## Maximum atomic spin moment, defect formation energy and maximum gap near the Fermi level across point defects in crystals that contain oxygen

Using VASP 6.6.1 with PBE, we obtained the maximum atomic spin moment, defect formation energy and maximum gap near the Fermi level of 9 point defects in crystals that contain oxygen, listed in the table below.

| crystal | crystal structure | defect | max. spin moment of an atom (μB) | defect formation energy (eV) | max. gap near the Fermi level (eV) |
|---|---|---|---|---|---|
| ScAlO3 | R3c | Al vacancy, cell of 39 atoms | 0.38 | 11.642 | 4.27 |
| Al3GaO6 | R3 | Al vacancy (site 3 of 3), cell of 69 atoms | 0.32 | 11.723 | 4.23 |
| ScGa3O6 | R3 | Ga vacancy (site 3 of 3), cell of 39 atoms | 0.41 | 9.020 | 2.74 |
| ZrHf2Si4SnO16 | Immm | Si vacancy (site 2 of 2), cell of 23 atoms | 0.84 | 11.875 | 2.55 |
| TiO2 | P3_121 | Ti vacancy, cell of 26 atoms | 0.38 | 4.917 | 2.02 |
| MgZnGe2O6 | Pmc2_1 | Mg vacancy, cell of 39 atoms | 0.28 | 8.319 | 1.99 |
| BaTiO3 | Amm2 | F interstitial, cell of 31 atoms | 0.41 | 0.908 | 1.11 |
| ZnRh2O4 | spinel | Rh vacancy, cell of 55 atoms | 0.10 | 0.799 | 0.40 |
| LiCoO2 | R-3m | H interstitial, +2% biaxial strain in the (0001) plane, cell of 29 atoms | 2.52 | 1.282 | 0.38 |

No crystal in the table exceeds the defect formation energy of the Si vacancy in ZrHf2Si4SnO16, and none falls below that of the Rh vacancy in ZnRh2O4. In most pairs of crystals, the one with the larger maximum gap near the Fermi level also has the higher defect formation energy. Compare the Al vacancy in ScAlO3 and the Si vacancy in ZrHf2Si4SnO16: the maximum gap near the Fermi level is 4.27 eV for the Al vacancy in ScAlO3 and 2.55 eV for the Si vacancy in ZrHf2Si4SnO16, while the defect formation energy is 11.642 eV and 11.875 eV. Against the tendency, the defect formation energy of the Al vacancy in ScAlO3 is lower.

Defect energies are given for neutral defects, with atoms exchanged with the pure elements.